## Defect formation energy and density of states near the Fermi level of point defects in crystals that contain silicon

This table collects calculated values for 8 point defects in crystals that contain silicon. The properties shown are defect formation energy and density of states near the Fermi level, and every value comes from r2SCAN calculations in VASP 6.6.1.

```
crystal   crystal structure                                            defect  defect formation energy (eV)  DOS within 0.4 eV of the Fermi level (states/eV per atom)
Co7RuSi8                 R3        Co vacancy (site 2 of 3), cell of 31 atoms                         1.230                                                       0.44
Zr2SiC               Pmc2_1                C-on-Si antisite, cell of 32 atoms                         0.588                                                       0.30
Nb10Si6C              P-31m        Nb vacancy (site 2 of 3), cell of 33 atoms                         1.867                                                       0.44
SiGe2Pb                  Cm        Ge vacancy (site 3 of 4), cell of 31 atoms                         1.567                                                       0.23
Si2GeC                  R3m  C-on-Si antisite (next to 1 C), cell of 28 atoms                         0.039                                                       0.04
TiSi                   Cmmm               Si-on-Ti antisite, cell of 32 atoms                         2.636                                                       0.55
TiTaSi4                Amm2                  H interstitial, cell of 31 atoms                         1.463                                                       0.39
TiWSiGe                Pmm2                Ge-on-W antisite, cell of 32 atoms                         1.161                                                       0.43
```

Of all the crystals in the table, the Si-on-Ti antisite in TiSi has the highest defect formation energy, at 2.636 eV, and the C-on-Si antisite in Si2GeC has the lowest defect formation energy, at 0.039 eV. The density of states near the Fermi level and the defect formation energy tend to go together here. In most cases, a crystal whose density of states near the Fermi level is higher also has a defect formation energy that is higher, although there can be exceptions. One exception is given by the Ge-on-W antisite in TiWSiGe and the Ge vacancy in SiGe2Pb, with values of density of states near the Fermi level of 0.43 states/eV per atom and 0.23 states/eV per atom and values of defect formation energy of 1.161 eV and 1.567 eV. Here the crystal with the higher density of states near the Fermi level, the Ge-on-W antisite in TiWSiGe, has the lower defect formation energy. On average, the defect formation energy is 0.831 eV for the 3 crystals that contain carbon and 1.611 eV for all the others.

Each defect is neutral, and its energy is counted for atoms exchanged with the pure elements.